Calculated elastic constant C13 and volume per atom for crystals that contain hafnium

The table lists elastic constant C13 and volume per atom for 9 crystals that contain hafnium, calculated at the PET-OMat-S level with UPET.

```
crystal,structure,C13 (GPa),volume per atom (Å³)
ZrHfRuN3,P3m1,193.67,11.1
HfNbN,P4/nmm,148.80,14.2
HfTi5O6,P-6,137.67,10.9
HfNbGe2,R-3m,124.72,19.1
HfZn3,Fm-3m,88.31,16.3
Hf5VC4,P-3m1,54.76,14.5
CaHfAg2Sn4,P4/mmm,39.84,23.2
SrHfSb2Te2,P4mm,21.75,29.1
BaHfS3,P6_3/mmc,12.08,25.8
```

The elastic constant C13 of ZrHfRuN3, 193.67 GPa, is the highest elastic constant C13 listed, while that of BaHfS3, 12.08 GPa, is the lowest elastic constant C13. The volume per atom tends to run against the elastic constant C13: a higher elastic constant C13 usually comes with a smaller volume per atom. The tendency does not hold for HfNbGe2 and Hf5VC4. With a higher elastic constant C13 (124.72 GPa against 54.76 GPa), HfNbGe2 still has a larger volume per atom (19.1 Å³ against 14.5 Å³).